## Crystals of four elements compared by formation energy, volume per atom and density

The table below gives the calculated formation energy, volume per atom and density of 9 crystals of four elements, obtained with PBE in SIESTA. Unlike the other columns, the mean atomic mass comes straight from the formula rather than from the calculations.

<table>
<tr><th>crystal</th><th>structure</th><th>formation energy (eV/atom)</th><th>volume per atom (Å³)</th><th>density (g/cm³)</th><th>mean atomic mass (u)</th></tr>
<tr><td>Nb2WCN2</td><td>P3m1</td><td>−0.924</td><td>10.87</td><td>10.428</td><td>68</td></tr>
<tr><td>Co2PtPbO4</td><td>P2/m</td><td>−0.814</td><td>11.93</td><td>10.160</td><td>73</td></tr>
<tr><td>TiSnPb2O6</td><td>I4/m</td><td>−1.924</td><td>13.35</td><td>8.423</td><td>68</td></tr>
<tr><td>GaInCd4O6</td><td>P2/m</td><td>−1.201</td><td>13.49</td><td>7.490</td><td>61</td></tr>
<tr><td>InGaZnO4</td><td>Imma</td><td>−1.630</td><td>12.17</td><td>6.117</td><td>45</td></tr>
<tr><td>Al8Ni5Cu2Rh</td><td>Cmmm</td><td>−0.612</td><td>12.57</td><td>6.103</td><td>46</td></tr>
<tr><td>GaIn4Sb2As3</td><td>R3m</td><td>−0.195</td><td>31.36</td><td>5.281</td><td>100</td></tr>
<tr><td>GaIn5As4P2</td><td>Cm</td><td>−0.244</td><td>27.86</td><td>4.993</td><td>84</td></tr>
<tr><td>In4SbAsP2</td><td>Cm</td><td>−0.185</td><td>30.04</td><td>4.960</td><td>90</td></tr>
</table>

The largest volume per atom belongs to GaIn4Sb2As3 (31.36 Å³), the smallest volume per atom to Nb2WCN2 (10.87 Å³). In most cases a crystal with a larger volume per atom has a lower density.

The tendency does not hold for TiSnPb2O6 against InGaZnO4: the volume per atom is larger for TiSnPb2O6 (13.35 Å³ against 12.17 Å³), whereas its density is higher (8.423 g/cm³ against 6.117 g/cm³). The higher density of TiSnPb2O6 comes from its heavier atoms, 68 u on average against 45 u for InGaZnO4, which outweighs its larger volume per atom. Splitting the table, the 3 crystals that contain arsenic give a mean volume per atom of 29.75 Å³, the remainder 12.40 Å³.